The table below lists the maximum atomic spin moment and density of states near the Fermi level of 6 point defects in crystals that contain oxygen, all calculated at the PBE level with CP2K. All structures had been relaxed beforehand at the PBEsol level.

```
crystal,crystal structure,defect,max. spin moment of an atom (μB),DOS within 0.4 eV of the Fermi level (states/eV per atom)
Na2IrO3,C2/m,"Na vacancy (site 3 of 3), cell of 35 atoms",0.733,0.448
IrO2,P4_2/mnm,"Cr-doped, cell of 24 atoms",2.495,0.441
ZrRuPb2O6,I4mm,16.7% N,0.000,0.402
SrRuO3,Imma,16.7% N,0.000,0.345
Sr2NbRuO6,I4/m,"Nb-on-Sr antisite, cell of 30 atoms",0.000,0.224
TaCrO4,Cmmm,"Cr-on-Ta antisite, cell of 24 atoms",2.796,0.215
```

The extremes of density of states near the Fermi level are found in the Na vacancy in Na2IrO3 (0.448 states/eV per atom) and the Cr-on-Ta antisite in TaCrO4 (0.215 states/eV per atom). As far as these crystals are concerned, the density of states near the Fermi level and the maximum atomic spin moment seem to vary independently. Although the density of states near the Fermi level of the Na vacancy in Na2IrO3, 0.448 states/eV per atom, is close to that of Cr-doped IrO2, 0.441 states/eV per atom, their maximum atomic spin moments differ markedly, at 0.733 μB and 2.495 μB.